Below are the maximum shift of a host atom and outward shift of the neighbours for 11 point defects in crystals that contain scandium. All values were calculated with MACE-MPA-0 using MACE.

| crystal | crystal structure | defect | max. shift of a host atom (Å) | mean outward shift of neighbours (Å) |
|---|---|---|---|---|
| Sc2Al3InN6 | Amm2 | Sc vacancy (site 1 of 2), cell of 23 atoms | 0.41 | 0.10 |
| ScTaPb2O6 | Amm2 | Pb vacancy, cell of 29 atoms | 0.29 | 0.23 |
| ScHf6N8 | Fm-3m | Sc-on-Hf antisite, cell of 30 atoms | 0.03 | 0.02 |
| ScAlInN3 | P3m1 | Sc vacancy, cell of 23 atoms | 0.12 | 0.10 |
| ScRh | CsCl type | Rh-on-Sc antisite, cell of 32 atoms | 0.13 | 0.04 |
| ScAlGa2O6 | R3 | Al-on-Sc antisite, cell of 40 atoms | 0.18 | -0.13 |
| Sc2SeC | R3m | Sc vacancy (7-fold site), cell of 27 atoms | 0.49 | 0.49 |
| Sc2ZrAs2Se2 | Pmmm | Se vacancy (next to 2 Sc and 2 Zr), cell of 27 atoms | 0.18 | 0.18 |
| Sc3InN4 | I4/mmm | N vacancy (next to 2 In and 4 Sc), cell of 31 atoms | 0.14 | 0.04 |
| Sc2GaN3 | P3m1 | Ga vacancy (site 1 of 2), cell of 35 atoms | 0.67 | 0.57 |
| ScAl2InN4 | P3m1 | N vacancy (next to 3 Al and 1 Sc), cell of 31 atoms | 0.12 | -0.01 |

On the whole, the maximum shift of a host atom is larger where the outward shift of the neighbours is larger. The tendency does not hold for the Sc vacancy in ScAlInN3 and the Al-on-Sc antisite in ScAlGa2O6: the Sc vacancy in ScAlInN3 has the larger outward shift of the neighbours, 0.10 Å against -0.13 Å, but a smaller maximum shift of a host atom, 0.12 Å against 0.18 Å. The maximum shift of a host atom ranges from 0.03 Å for the Sc-on-Hf antisite in ScHf6N8 to 0.67 Å for the Ga vacancy in Sc2GaN3.